## Comparison of density and lattice parameter a across crystals with the fluorite structure

For 18 crystals with the fluorite structure, we calculated the density and lattice parameter a with PBEsol in VASP, and the results are collected below. The mean atomic mass was worked out from the formula of each crystal, not from the calculations.

| crystal | density (g/cm³) | mean atomic mass (u) | a (Å) |
|---|---|---|---|
| HfO2 | 11.06 | 70.16 | 5.02 |
| PtSe2 | 9.83 | 117.67 | 6.20 |
| WSe2 | 9.82 | 113.93 | 6.14 |
| AgB2 | 6.47 | 43.16 | 5.10 |
| GeSn2 | 6.38 | 103.35 | 6.86 |
| CdF2 | 6.37 | 50.14 | 5.39 |
| ZrO2 | 6.30 | 41.07 | 5.07 |
| CuO2 | 5.85 | 31.85 | 4.77 |
| TcP2 | 5.83 | 52.98 | 5.66 |
| ZrH2 | 5.72 | 31.08 | 4.76 |
| MoS2 | 5.44 | 53.36 | 5.80 |
| LaH2 | 5.35 | 46.98 | 5.59 |
| NiSi2 | 4.87 | 38.29 | 5.39 |
| TiO2 | 4.85 | 26.62 | 4.78 |
| SrCl2 | 3.18 | 52.84 | 6.92 |
| ScB2 | 2.90 | 22.19 | 5.34 |
| LiO2 | 2.75 | 12.98 | 4.55 |
| CaCl2 | 2.53 | 36.99 | 6.63 |

A larger lattice parameter a tends to go with a higher mean atomic mass, although not in every case. Comparing CaCl2 and HfO2 shows an exception. The lattice parameter a is larger for CaCl2 (6.63 Å) than for HfO2 (5.02 Å). The mean atomic mass, however, is lower for CaCl2 (36.99 u) than for HfO2 (70.16 u).